Using Quantum ESPRESSO at the PBEsol level, we calculated the mean nearest-neighbour distance, density and formation energy of 17 crystals of three elements. The table summarizes the results. The mean atomic mass requires no calculation, as the formula determines it.

```
crystal            mean nearest-neighbour distance (Å)  density (g/cm³)  mean atomic mass (u)  formation energy (eV/atom)
CoCN2 (P6_3/mmc)                                  1.43              4.8                    25                        0.19
TaVO5 (P2/m)                                      1.82              6.1                    45                       −2.53
CdGeN2 (P3m1)                                     1.92              6.6                    53                        0.22
VInC2 (P6_3mc)                                    1.94              5.8                    47                        0.67
Al4PN3 (R3m)                                      1.95              3.0                    23                       −1.02
GaInN2 (R3m)                                      1.99              6.6                    53                       −0.25
V4CN3 (Pmmm)                                      2.03              6.3                    32                       −1.04
K2GeF6 (P-3m1)                                    2.04              3.5                    29                       −2.78
NbCr4C5 (R-3m)                                    2.05              6.8                    36                       −0.02
SrTiO3 (Amm2)                                     2.07              5.2                    37                       −3.28
MgReN2 (P6_3/mmc)                                 2.13             10.2                    60                       −0.45
Zr5MoN6 (P-6m2)                                   2.24              7.7                    53                       −1.62
Hf4CN3 (R-3m)                                     2.25             13.7                    96                       −1.75
MnAuP (P-62m)                                     2.41             10.3                    94                        0.13
Ti2MnIr (P4/mmm)                                  2.57             10.5                    86                       −0.70
Sn2SbCl (P-6m2)                                   3.07              5.6                    99                       −0.32
Sr3PbSe4 (Pm-3m)                                  3.09              5.5                    98                       −1.69
```

With 3.09 Å, Sr3PbSe4 shows the largest mean nearest-neighbour distance. CoCN2 shows the smallest, with 1.43 Å. In most cases, the mean atomic mass is higher where the mean nearest-neighbour distance is larger. K2GeF6 departs from this trend: its mean nearest-neighbour distance of 2.04 Å exceeds the 1.92 Å of CdGeN2, yet its mean atomic mass of 29 u is lower than the 53 u of CdGeN2.